This section collects the formation energy, lattice parameter a and bulk modulus of 7 crystals with the half-Heusler structure. Every value was obtained from PBEsol calculations carried out in the unnamed plane-wave code.

```
crystal  formation energy (eV/atom)  a (Å)  bulk modulus (GPa)
CuAgSn                        0.038   6.08               93.30
InNiSb                       -0.180   6.19               96.16
MgAgSn                       -0.200   6.45               64.13
LiGaAu                       -0.329   6.01               64.35
ThNiSn                       -0.704   6.50              109.60
ThPdSn                       -0.888   6.71              109.23
YPtSn                        -1.047   6.57              104.21
```

The two ends of the range in formation energy are marked by CuAgSn, with 0.038 eV/atom, and by YPtSn, with -1.047 eV/atom. The lattice parameter a and the formation energy broadly move in opposite directions. Where the lattice parameter a is larger, the formation energy is usually lower. Comparing InNiSb with LiGaAu shows a departure from the tendency: InNiSb has the larger lattice parameter a (6.19 Å versus 6.01 Å) but the higher formation energy (-0.180 eV/atom versus -0.329 eV/atom).